Table 1 lists the density of states near the Fermi level and mean nearest-neighbour distance of 8 single layers. I calculated all values with WC in Quantum ESPRESSO.

| crystal | DOS within 0.2 eV of the Fermi level (states/eV per atom) | mean nearest-neighbour distance (Å) |
|---|---|---|
| TiTe2 | 0.5 | 2.7521 |
| MoTe2 | 0.2 | 2.7146 |
| VTe2 | 0.7 | 2.6764 |
| NbTeSe | 1.0 | 2.6524 |
| ReWSe4 | 0.4 | 2.5105 |
| NbSeS | 0.9 | 2.5050 |
| FeS | 0.5 | 2.1469 |
| CuO | 0.4 | 1.9268 |

In this set, the density of states near the Fermi level is highest for NbTeSe and lowest for MoTe2, at 1.0 states/eV per atom and 0.2 states/eV per atom respectively. Knowing the mean nearest-neighbour distance of a crystal here gives no clear indication of its density of states near the Fermi level. I find a clear difference in density of states near the Fermi level between ReWSe4 and NbSeS, 0.4 states/eV per atom against 0.9 states/eV per atom, even though their mean nearest-neighbour distances are close at 2.5105 Å and 2.5050 Å.